The table lists 17 crystals that contain cadmium with their band gap and density. All values were calculated with r2SCAN in the unnamed plane-wave code.

\begin{tabular}{lrr}
\hline
crystal & band gap (eV) & density (g/cm³) \\
\hline
CdBiO3 (R3) & 1.16 & 8.51 \\
HgCdTe2 (P-4m2) & 0.28 & 6.67 \\
SrCd2BiSb (P3m1) & 0.00 & 6.73 \\
ThCd2 (P6/mmm) & 0.00 & 9.95 \\
MgCdGe (half-Heusler) & 0.00 & 5.27 \\
Mg3CdS4 (P-43m) & 3.29 & 2.79 \\
MgCd3Ge2 (Pn-3m) & 0.00 & 6.18 \\
SrMgCdBiSb (P3m1) & 0.66 & 5.88 \\
CdTe (zinc blende) & 1.17 & 5.65 \\
Cd2Ge (antifluorite) & 0.00 & 7.11 \\
ZnCd5O6 (P31m) & 0.23 & 6.49 \\
CdHgS2 (R3m) & 0.51 & 6.09 \\
Cd3HgTe4 (P-43m) & 0.69 & 6.16 \\
Cd2Ge3 (C2/m) & 0.00 & 7.05 \\
MgCd3S4 (P-43m) & 2.12 & 4.12 \\
CdCoO2 (P4/nmm) & 0.00 & 7.43 \\
MgCdS2 (P-4m2) & 2.63 & 3.48 \\
\hline
\end{tabular}

On average, the band gap is 2.14 eV for the 4 crystals that contain sulfur, and 0.32 eV for the rest. An inverse trend is visible. Crystals with a larger band gap mostly show a lower density. CdBiO3 is an exception. Its band gap is larger than that of MgCdGe (1.16 eV against 0.00 eV). Yet its density, 8.51 g/cm³, is higher than that of MgCdGe, 5.27 g/cm³.